Listed here are 7 crystals of space group Pnma that contain iodine with their lattice parameter b and lattice parameter a, calculated at the PBEsol level using VASP.

| crystal | b (Å) | a (Å) |
|---|---|---|
| CsPbI3 | 4.764 | 10.43 |
| CsSnI3 | 4.690 | 10.39 |
| Li2HIO | 5.554 | 10.37 |
| SbSeI | 4.107 | 10.29 |
| CsBaI3 | 5.249 | 9.09 |
| PbI2 | 4.925 | 8.60 |
| BiSI | 4.129 | 8.45 |

Among these crystals, the lattice parameter a reaches its maximum of 10.43 Å for CsPbI3 and its minimum of 8.45 Å for BiSI. The lattice parameter b does not follow the lattice parameter a in any evident way here.